Crystals that contain zinc: effective electron mass and minimum direct gap

For 10 crystals that contain zinc we compute the effective electron mass and minimum direct gap with AM05, using VASP 6.6.1, and collect the results in the table below. All structures enter these calculations after a prior relaxation with PBEsol. The mean atomic mass does not come from the calculations. It follows directly from the formula.

```
crystal	electron mass (mₑ)	minimum direct gap (eV)	mean atomic mass (u)
ScZnInO4 (R3m)	0.266	1.92	41
Mg3Zn2O5 (R-3m)	0.320	2.42	28
Zn5Te3S2 (R3m)	0.120	0.38	77
MgZnSi2N4 (Pc)	0.353	4.10	25
ScZnAlO4 (R3m)	0.319	2.58	29
ScZnGaO4 (R3m)	0.264	1.82	35
Zn4TeS3 (Cm)	0.163	0.96	61
Mg2ZnCdO4 (P4mm)	0.251	2.20	36
ZnSiO3 (C2/m)	0.336	2.93	28
Mg2ZnGeO4 (P4mm)	0.417	1.78	31
```

The effective electron mass spans a range from 0.120 mₑ for Zn5Te3S2 to 0.417 mₑ for Mg2ZnGeO4. The table shows a general tendency for the mean atomic mass to drop as the effective electron mass grows. Mg2ZnGeO4 and Mg3Zn2O5 depart from the trend. With an effective electron mass of 0.417 mₑ, Mg2ZnGeO4 exceeds Mg3Zn2O5 (0.320 mₑ), yet the mean atomic mass of Mg2ZnGeO4, 31 u, is higher than that of Mg3Zn2O5, 28 u. The mean effective electron mass is 0.310 mₑ among the 7 crystals that contain oxygen and 0.212 mₑ among the others. We find no steady trend in the effective electron mass when a single element moves down its group: ScZnAlO4 0.319 mₑ, ScZnGaO4 0.264 mₑ, ScZnInO4 0.266 mₑ.